### Calculated formation energy and lattice parameter a of crystals of space group I4/mmm that contain ruthenium

We consider 6 crystals of space group I4/mmm that contain ruthenium. Their formation energy and lattice parameter a were calculated at the LDA level with GPAW and are listed in the table. The column for the mean atomic mass is derived from the formula rather than from the calculations.

| crystal | formation energy (eV/atom) | mean atomic mass (u) | a (Å) |
|---|---|---|---|
| Al3Ru2 | -0.67 | 56.62 | 3.05 |
| SrRu2P2 | -0.97 | 70.34 | 4.00 |
| LuRu2Si2 | -0.86 | 86.66 | 4.08 |
| YRu2Si2 | -0.92 | 69.44 | 4.11 |
| LaRu2Si2 | -0.87 | 79.44 | 4.17 |
| Al2Ru | -0.66 | 51.68 | 3.10 |

The values of the lattice parameter a span a range between Al3Ru2, at 3.05 Å, and LaRu2Si2, at 4.17 Å. In general, the mean atomic mass is higher where the lattice parameter a is larger, with some exceptions. An example that departs from the trend is YRu2Si2. Its lattice parameter a of 4.11 Å lies above the 4.00 Å of SrRu2P2, yet its mean atomic mass is lower: 69.44 u against 70.34 u. Averaged over the 3 crystals that contain silicon, the lattice parameter a is 4.12 Å. For the remaining crystals, the average is 3.38 Å.